Density of states near the Fermi level, degree of spin polarisation near the Fermi level and net spin moment per atom across crystals that contain chromium

For this table we took 7 crystals that contain chromium and ran AM05 calculations in SIESTA 5.4.2 to get their density of states near the Fermi level, degree of spin polarisation near the Fermi level and net spin moment per atom. Before any of this, the crystal structures had been relaxed with PBEsol. The mean atomic mass was simply worked out from each formula and was not part of the calculated results.

| crystal | mean atomic mass (u) | DOS within 0.2 eV of the Fermi level (states/eV per atom) | degree of spin polarisation (%) | net moment per atom (μB) |
|---|---|---|---|---|
| CrCo2Si (Heusler) | 49.5 | 0.62 | 91.98 | 1.000 |
| HfTaCrN3 (Imm2) | 75.6 | 0.41 | 1.62 | 0.329 |
| La2CrO4 (I4/mmm) | 56.3 | 0.36 | 48.66 | 0.349 |
| CrAuTe2 (P-3m1) | 126.0 | 0.36 | 30.49 | 0.799 |
| CrCuTe2 (P-3m1) | 92.7 | 0.30 | 66.97 | 0.780 |
| CrAgTe2 (P-3m1) | 103.8 | 0.29 | 61.21 | 0.775 |
| NbCrO4 (I-4m2) | 34.8 | 0.14 | 69.63 | 0.488 |

Of all the crystals, CrCo2Si had the highest density of states near the Fermi level, 0.62 states/eV per atom, and NbCrO4 had the lowest density of states near the Fermi level, 0.14 states/eV per atom. Put side by side, degree of spin polarisation near the Fermi level and density of states near the Fermi level showed no clear relation for these crystals. Along CrCuTe2 0.30 states/eV per atom, CrAgTe2 0.29 states/eV per atom, CrAuTe2 0.36 states/eV per atom, where one element moved down a group, the density of states near the Fermi level changed direction along the way.